# Computed electron affinity, ionisation energy and band gap of films that contain phosphorus

We report the electron affinity, ionisation energy and band gap of 16 films that contain phosphorus. Each value was calculated with PBE0@PBE, as implemented in GPAW 26.7.0. The crystal structures had been relaxed with PBE before these calculations.

| crystal | crystal structure | film | electron affinity (eV) | ionisation energy (eV) | band gap (eV) |
|---|---|---|---|---|---|
| Al3PN2(110) | Cmc2_1 | 15.1 Å | 2.65 | 6.6 | 4.0 |
| AlP(11-20) | wurtzite | 3.9 Å | 3.13 | 6.9 | 3.7 |
| Al3As2P(11-20) | P3m1 | 4.0 Å | 3.10 | 6.6 | 3.5 |
| Al2GaB3P3N3(10-10) | P31m | 9.6 Å | 2.86 | 5.9 | 3.0 |
| GaAlP2(11-20) | P3m1 | 9.7 Å | 3.43 | 6.4 | 3.0 |
| Al3BP4(010) | Cm | 9.3 Å | 3.39 | 6.3 | 2.9 |
| AlGa2InP4(010) | Cm | 7.9 Å | 3.50 | 6.2 | 2.7 |
| GaInP2(11-20) | R3m | 8.1 Å | 3.33 | 6.0 | 2.7 |
| Al2GaAsP2(11-20) | P3m1 | 7.9 Å | 3.65 | 6.2 | 2.6 |
| AlGa4P5(100) | – | 9 Å, Ga at the surface | 2.82 | 5.4 | 2.5 |
| AlGa2P3(010) | Imm2 | 17.5 Å | 3.76 | 6.3 | 2.5 |
| InP(110) | zinc blende | 10.5 Å | 3.64 | 5.9 | 2.3 |
| B7As2P5(110) | – | 11 Å, As at the surface | 4.21 | 6.0 | 1.8 |
| AlGa2As2P(11-20) | P3m1 | 6.0 Å | 4.34 | 6.0 | 1.7 |
| BP(110) | – | 11 Å, P at the surface | 4.64 | 6.3 | 1.7 |
| Al2AsP(010) | Cm | 6.0 Å | 4.59 | 6.2 | 1.7 |

The electron affinity mostly decreases as the band gap increases. Compared with AlGa4P5(100), GaAlP2(11-20) has a larger band gap (3.0 eV against 2.5 eV) but a larger electron affinity (3.43 eV against 2.82 eV), contrary to the trend. The mean band gap is 2.8 eV among the 12 crystals that contain aluminium and 2.1 eV among the rest.